Films that contain bismuth: calculated work function and mean nearest-neighbour distance

Below are the work function and mean nearest-neighbour distance for 9 films that contain bismuth. All values come from PBEsol calculations that I ran in VASP 6.6.1.

```
crystal	crystal structure	film	work function (eV)	mean nearest-neighbour distance (Å)
FeBiI(100)	Pmn2_1	7.5 Å	4.18	2.51
Ni3Bi4(001)	C2/m	10.9 Å	4.14	2.60
AgBiS2(11-20)	R-3m	6.0 Å	4.49	2.64
Lu2Pt2BiSb(11-20)	R3m	4.6 Å	3.64	2.66
Pd2PtBi3(11-20)	R-3c	7.4 Å	4.34	2.76
AuSnBi(11-20)	P3m1	10.5 Å	4.17	2.82
PtBi2(100)	I4/mmm	5.1 Å	4.08	2.85
EuMg2Bi2(0001)	P-3m1	15.3 Å	3.14	2.96
BaSrBi(100)	I4/mmm	10.2 Å	2.37	3.42
```

- Mean nearest-neighbour distance and work function broadly move in opposite directions. Most crystals with a larger mean nearest-neighbour distance have a smaller work function.
- I find that Pd2PtBi3(11-20) and Ni3Bi4(001) break the tendency. Pd2PtBi3(11-20) has the larger mean nearest-neighbour distance (2.76 Å to 2.60 Å), while its work function, 4.34 eV, is larger than that of Ni3Bi4(001), 4.14 eV.
- AgBiS2(11-20) and FeBiI(100) do not follow the tendency either. With 2.64 Å against 2.51 Å, AgBiS2(11-20) has the larger mean nearest-neighbour distance, but its work function is larger, at 4.49 eV compared with 4.18 eV for FeBiI(100).
- No crystal in the table exceeds AgBiS2(11-20) in work function (4.49 eV), and none falls below BaSrBi(100) (2.37 eV).